Using GPAW with PBEsol+D3(BJ), we calculated the ionisation energy and band gap of 11 sheets that contain tellurium, and the results are collected in the table. Before the calculations, each structure was relaxed with PBE+D3(BJ).

| crystal | form | ionisation energy (eV) | band gap (eV) |
|---|---|---|---|
| BiSb3Te6 | 2 layers | 4.797 | 0.385 |
| Bi4Sb2Te9 | 2 layers | 4.745 | 0.499 |
| Bi2Sb4Te3Se6 | 2 layers | 5.079 | 0.503 |
| Bi2Sb2Te3S3 | 2 layers | 5.118 | 0.456 |
| GaTeCl | 2 layers | 6.301 | 2.258 |
| BiSb3Te5Se | 2 layers | 4.671 | 0.383 |
| Bi2Sb4Te6Se3 | 2 layers | 4.774 | 0.462 |
| Bi3SbTe6 | 2 layers | 4.935 | 0.456 |
| BiSbTe3 | 3 layers | 4.649 | 0.362 |
| Sb2Te2Se | 3 layers | 4.732 | 0.221 |
| Bi2TeSe2 | 3 layers | 5.283 | 0.617 |

At 2.258 eV, the band gap of GaTeCl is the largest listed. Sb2Te2Se sits at the other end with 0.221 eV. In general, a higher ionisation energy goes with a larger band gap in this table. Consider Bi2Sb2Te3S3 and Bi4Sb2Te9. Although the ionisation energy of Bi2Sb2Te3S3 is higher (5.118 eV against 4.745 eV), its band gap is smaller: 0.456 eV against 0.499 eV.